# Calculated minimum direct gaps for crystals of three elements

Below are the calculated minimum direct gaps of 10 crystals of three elements. The calculations used optB86b-vdW as implemented in VASP. The crystal structures used here had been relaxed beforehand with PBEsol. The mean atomic mass depends only on the formula of a crystal and is therefore not part of the calculated results.

| crystal | minimum direct gap (eV) | mean atomic mass (u) |
|---|---|---|
| Cr2MoSi6 (C222) | 0.44 | 41 |
| FeTeS (Pmn2_1) | 0.54 | 72 |
| LiCoO2 (R-3m) | 1.17 | 24 |
| RbAuO2 (Cmcm) | 1.84 | 79 |
| Ge2SiN4 (P2_1/m) | 2.85 | 33 |
| Ti2SnO6 (C222) | 3.54 | 34 |
| HfSi3O8 (R3m) | 4.27 | 33 |
| ScAlO3 (R3c) | 4.87 | 24 |
| NaAlO2 (R-3m) | 5.12 | 20 |
| KHF2 (I4/mcm) | 7.27 | 20 |

Of all the entries, KHF2 reaches the largest minimum direct gap and Cr2MoSi6 the smallest, with 7.27 eV and 0.44 eV respectively. There is a general tendency for a larger minimum direct gap to go with a lower mean atomic mass. The tendency does not hold for Ti2SnO6 and LiCoO2. Although the minimum direct gap of Ti2SnO6 is larger (3.54 eV compared with 1.17 eV), its mean atomic mass of 34 u is higher than the 24 u of LiCoO2.